### Calculated density and volume per atom for crystals that contain boron

This table holds the calculated density and volume per atom of 16 crystals that contain boron. The calculations were done in VASP 6.6.1 at the PBE level. Keep in mind that the mean atomic mass comes from the chemical formula, not from the calculations.

| crystal | density (g/cm³) | mean atomic mass (u) | volume per atom (Å³) |
|---|---|---|---|
| B5P (I4mm) | 1.78 | 14.2 | 13.19 |
| Na2B3 (P-3m1) | 1.94 | 15.7 | 13.40 |
| Be3B2Cl3 (P4/mmm) | 2.01 | 19.4 | 16.03 |
| AlSi2B4 (P6/mmm) | 1.86 | 18.1 | 16.08 |
| ZrB3 (Cu3Au type) | 5.09 | 30.9 | 10.09 |
| Ti2B3 (Pm-3m) | 3.47 | 25.6 | 12.26 |
| B3C (P-6m2) | 2.79 | 11.1 | 6.61 |
| Al3BP4 (P-4m2) | 2.43 | 27.0 | 18.45 |
| ZrB (CsCl type) | 6.10 | 51.0 | 13.89 |
| Nb2B (P6_3/mmc) | 7.83 | 65.5 | 13.89 |
| BBr2 (I4_1/amd) | 4.70 | 56.9 | 20.10 |
| Nb3B5 (P-62m) | 6.79 | 41.6 | 10.17 |
| PdIr3B (Pm-3m) | 16.58 | 138.8 | 13.90 |
| Al2BAs2 (P-6m2) | 4.11 | 42.9 | 17.35 |
| Al2B2As (P6/mmm) | 3.31 | 30.1 | 15.10 |
| Hf2Al3B (Pmmm) | 5.47 | 74.8 | 22.69 |

On the whole, a higher mean atomic mass tends to come with a higher density. AlSi2B4 and B3C go against this tendency. With a mean atomic mass of 18.1 u, AlSi2B4 is above B3C (11.1 u), while the density of AlSi2B4, 1.86 g/cm³, is lower than that of B3C, 2.79 g/cm³. AlSi2B4 is less dense than B3C even though its atoms are heavier. This comes down to volume per atom alone, with 16.08 Å³ for AlSi2B4 against 6.61 Å³ for B3C. Likewise, BBr2 does not follow the tendency when set beside Nb3B5. Its mean atomic mass (56.9 u) is higher than that of Nb3B5 (41.6 u), while its density (4.70 g/cm³) is lower than that of Nb3B5 (6.79 g/cm³). More room per atom makes BBr2 the less dense of the two. Its volume per atom is 20.10 Å³, while that of Nb3B5 is 10.17 Å³, and this more than offsets the heavier atoms of BBr2. Of all crystals here, B5P comes out with the lowest density, 1.78 g/cm³. At the other end is PdIr3B, with 16.58 g/cm³.